Calculated maximum zone-centre phonon frequency without LO shift, linear thermal expansion coefficient at 300 K and longitudinal speed of sound of crystals of space group Pm-3n

Below are the maximum zone-centre phonon frequency without LO shift, linear thermal expansion coefficient at 300 K and longitudinal speed of sound of 13 crystals of space group Pm-3n. None of these numbers comes from experiment. They were all calculated in VASP at the PBEsol level.

| crystal | max. phonon at Γ, no LO shift (cm⁻¹) | linear thermal expansion at 300 K (×10⁻⁶/K) | longitudinal speed of sound (km/s) |
|---|---|---|---|
| Cr3Ge | 331 | 7.20 | 7.4 |
| V3Co | 389 | 6.92 | 7.3 |
| Cr3Sn | 300 | 8.30 | 6.4 |
| V3Sb | 279 | 8.05 | 6.3 |
| Nb3Rh | 286 | 5.70 | 6.0 |
| V3Pt | 299 | 6.95 | 6.0 |
| Nb3Sb | 248 | 6.92 | 5.8 |
| Al3Pt | 532 | 20.66 | 5.2 |
| Ti3Sb | 305 | 9.56 | 5.1 |
| Zr3Hg | 252 | 9.07 | 4.7 |
| Zr3Au | 242 | 8.80 | 4.7 |
| Ta3Sb | 219 | 6.96 | 4.6 |
| Ta3Au | 209 | 7.36 | 4.3 |

Now compare maximum zone-centre phonon frequency without LO shift and longitudinal speed of sound. Crystals with a higher maximum zone-centre phonon frequency without LO shift mostly have a higher longitudinal speed of sound as well. This is a tendency, not a strict rule. Not every pair follows the trend. For Al3Pt the maximum zone-centre phonon frequency without LO shift is 532 cm⁻¹ and the longitudinal speed of sound is 5.2 km/s. For Cr3Sn they are 300 cm⁻¹ and 6.4 km/s. So Al3Pt has the higher maximum zone-centre phonon frequency without LO shift, but its longitudinal speed of sound is lower. Look also at Ti3Sb and V3Sb. Here Ti3Sb has the higher maximum zone-centre phonon frequency without LO shift of the two, with 305 cm⁻¹ against 279 cm⁻¹. Still, its longitudinal speed of sound of 5.1 km/s is lower than the 6.3 km/s found for V3Sb.